**Calculated electron affinity, ionisation energy and minimum direct gap for films with (001) faces that contain germanium**

For 7 films with (001) faces that contain germanium, the electron affinity, ionisation energy and minimum direct gap were calculated at the PBE level in VASP 6.6.1. The results are tabulated below.

| crystal | crystal structure | film | electron affinity (eV) | ionisation energy (eV) | minimum direct gap (eV) |
|---|---|---|---|---|---|
| Hf2Ge3O10(001) | – | 7 Å, Hf at the surface | 2.426 | 3.831 | 1.4 |
| HfGeO4(001) | I4_1/a | 7.9 Å | 4.027 | 7.507 | 3.7 |
| Ge3SO5(001) | – | 11 Å, S at the surface | 5.398 | 6.943 | 1.6 |
| SiGe(001) | C2/m | 10.2 Å, H-capped | 3.657 | 4.815 | 1.3 |
| SiGeO4(001) | P2_1 | 14.3 Å | 5.494 | 8.060 | 2.6 |
| ZrGeO4(001) | – | 11 Å, O at the surface | 3.873 | 7.497 | 3.7 |
| Ga2Ge2O7(001) | C2/c | 9.3 Å | 4.585 | 7.354 | 2.8 |

A higher ionisation energy mostly went together with a larger minimum direct gap. Against the tendency, SiGeO4(001) shows a higher ionisation energy than ZrGeO4(001) (8.060 eV vs. 7.497 eV), while its minimum direct gap is smaller (2.6 eV vs. 3.7 eV).